# Table of point defects in crystals that contain selenium with their change in volume per atom and distance to the site's neighbours

I calculated the change in volume per atom and distance to the site's neighbours for 16 point defects in crystals that contain selenium with rVV10, using VASP, and put the results in the table below.

```
crystal      crystal structure                      defect  change in volume (%)  mean distance to neighbours (Å)
HfIn2Se3                P2_1/m  Zn-doped, cell of 24 atoms                  -2.1                            3.166
NbMoSe4                   Pmma                      25% Fe                  -1.9                            2.496
TeSe                        P2                    16.7% Sb                  -1.6                            2.782
W2Te3Se                   P3m1                    8.33% As                  -1.4                            2.574
TaWSe3S                   P3m1  Fe-doped, cell of 24 atoms                  -0.7                            2.477
InSe                     P-6m2  Cd-doped, cell of 32 atoms                  -0.6                            2.721
NbWTeSe3                  P3m1                      25% Bi                  -0.5                            3.088
SnPbTeSe                   R3m  Bi-doped, cell of 28 atoms                  -0.4                            3.133
PbSe                 rock salt                    12.5% Bi                  -0.1                            3.077
Sn4Se3S5                   R3m                      25% Sb                   0.1                            2.748
VWTe2Se2                 P-6m2  Sb-doped, cell of 24 atoms                   0.5                            2.800
GeSb2Te2Se2                R3m  Cl-doped, cell of 28 atoms                   0.5                            3.119
Sb4Te3Se3                 C2/m                    16.7% Cl                   1.1                            3.158
Pt3SnSe4S4                P2/m                    12.5% Cl                   1.4                            2.659
WMo3Te6Se2                P3m1  Sb-doped, cell of 48 atoms                   2.0                            2.907
WSe2                  P6_3/mmc  Ce-doped, cell of 24 atoms                   4.1                            2.780
```

The largest change in volume per atom here belongs to Ce-doped WSe2, at 4.1 %. The smallest change in volume per atom belongs to Zn-doped HfIn2Se3, at -2.1 %. Comparing the distance to the site's neighbours with the change in volume per atom across the table, there is no clear pattern. Zn-doped HfIn2Se3 and Sb4Te3Se3 with 16.7% Cl have nearly the same distance to the site's neighbours (3.166 Å and 3.158 Å), but clearly different values of change in volume per atom: -2.1 % and 1.1 %.